A table of maximum zone-centre phonon frequency without LO shift, minimum optical phonon frequency and volume per atom for crystals that contain yttrium

The table lists the maximum zone-centre phonon frequency without LO shift, minimum optical phonon frequency and volume per atom of 12 crystals that contain yttrium. All values were calculated with PET-MAD-S 1.6 in UPET.

```
crystal	max. phonon at Γ, no LO shift (cm⁻¹)	min. optical phonon at Γ (cm⁻¹)	volume per atom (Å³)
YSc3BN5 (R3m)	664.03	-549.43	10.84
Y2Al3BN6 (Cm)	1239.39	-477.50	12.23
Y2Al2BN5 (R3m)	1125.95	-325.05	12.57
Y3Ga2N5 (C2/m)	654.79	-252.08	13.11
Y2PCl2F (Pmmm)	407.23	-205.41	25.34
YGeSbS4 (I-4m2)	257.37	-196.77	23.41
Y2PICl2 (Pmmm)	248.23	-89.02	29.35
YGa2B3N6 (P3m1)	1181.17	-48.60	9.50
YPt2SnP (P4/nmm)	301.87	-37.67	19.55
Y3Sc4N7 (R-3m)	614.94	81.58	12.74
Y6ScInN8 (C2/m)	579.47	91.37	14.03
YAlN2 (P-4m2)	614.24	259.58	13.99
```

For volume per atom, Y2PICl2 stands at the top with 29.35 Å³. YGa2B3N6 stands at the bottom with 9.50 Å³. In most cases, a larger volume per atom goes with a lower maximum zone-centre phonon frequency without LO shift.

Y2Al3BN6 and YSc3BN5 go against this trend. The volume per atom of Y2Al3BN6 is larger (12.23 Å³ against 10.84 Å³). Yet its maximum zone-centre phonon frequency without LO shift is higher: 1239.39 cm⁻¹ against 664.03 cm⁻¹. Y2Al2BN5 and Y3Sc4N7 nearly match in volume per atom: 12.57 Å³ against 12.74 Å³. In maximum zone-centre phonon frequency without LO shift they do not: 1125.95 cm⁻¹ against 614.94 cm⁻¹. The 8 crystals that contain nitrogen have a mean volume per atom of 12.38 Å³. The others have a mean of 24.41 Å³.

In the phonon table, a negative frequency represents an imaginary one. An imaginary frequency implies that the structure is unstable in this form.